Computed values for films that contain nitrogen: minimum direct gap and surface energy

The minimum direct gap and surface energy of 13 films that contain nitrogen are shown below. They were computed with VASP at the PBEsol level.

```
crystal,crystal structure,film,minimum direct gap (eV),surface energy (J/m²)
AlN(110),rock salt,10.0 Å,1.09,3.4
YSc4N5(100),C2/m,9.3 Å,0.65,3.0
AlBN2(010),Pmc2_1,10.0 Å,2.18,2.9
Sc2AlInN4(010),Cm,4.7 Å,1.05,2.4
ScAlN2(010),Cm,15.4 Å,1.86,1.7
Ga3InN4(010),Cm,6.5 Å,1.29,1.6
ScInN2(010),Cm,5.3 Å,1.12,1.6
Sc2InN3(010),Immm,6.8 Å,1.32,1.1
Al2In2AsN3(010),Cm,5.3 Å,0.59,1.1
Sc3AlInN5(010),Imm2,4.5 Å,1.10,1.1
Li4HN(001),I4_1/a,4.9 Å,1.19,0.8
Al2Ga3P4N(11-20),R3m,5.6 Å,0.56,0.8
AlGaAsN(11-20),P3m1,3.5 Å,2.18,0.2
```

Knowing the surface energy of a crystal in this table says little about its minimum direct gap.